The following table gives outward shift of the neighbours and maximum shift of a host atom for 9 point defects in crystals that contain germanium. These are calculated values, obtained with GPAW at the PBE level.

```
crystal   crystal structure                                                                  defect  mean outward shift of neighbours (Å)  max. shift of a host atom (Å)
Si2GeC3                P3m1                     C vacancy (next to 3 Ge and 1 Si), cell of 23 atoms                                 -0.02                          0.031
Si5Ge6Sn                 Pm                       Ge-on-Si antisite (site 4 of 5), cell of 24 atoms                                  0.04                          0.045
BaGaGeH                  Cm  H vacancy, +4.5% biaxial strain in the (11-20) plane, cell of 31 atoms                                 -0.05                          0.060
GeSnO4                 Cmmm                                     Sn-on-Ge antisite, cell of 24 atoms                                  0.10                          0.124
ZnGeP2                I-42d                                      Zn-on-P antisite, cell of 32 atoms                                  0.13                          0.275
Si3Ge7                  R3m                              Ge vacancy (site 2 of 7), cell of 29 atoms                                 -0.34                          0.352
Si4Ge3C               P-43m                                            Ge vacancy, cell of 31 atoms                                 -0.42                          0.474
Si6Ge5Sn                 Cm                              Si vacancy (site 3 of 6), cell of 23 atoms                                 -0.24                          0.504
SiGe2Sn                Pmm2                    Ge vacancy (next to 2 Ge and 2 Sn), cell of 31 atoms                                 -0.42                          0.529
```

The maximum shift of a host atom ranges from 0.031 Å for the C vacancy in Si2GeC3 to 0.529 Å for the Ge vacancy in SiGe2Sn. There is a general tendency for the maximum shift of a host atom to be smaller where the outward shift of the neighbours is larger. This does not hold for every pair. The Zn-on-P antisite in ZnGeP2 has the larger outward shift of the neighbours (0.13 Å against -0.02 Å for the C vacancy in Si2GeC3), yet its maximum shift of a host atom is larger: 0.275 Å against 0.031 Å.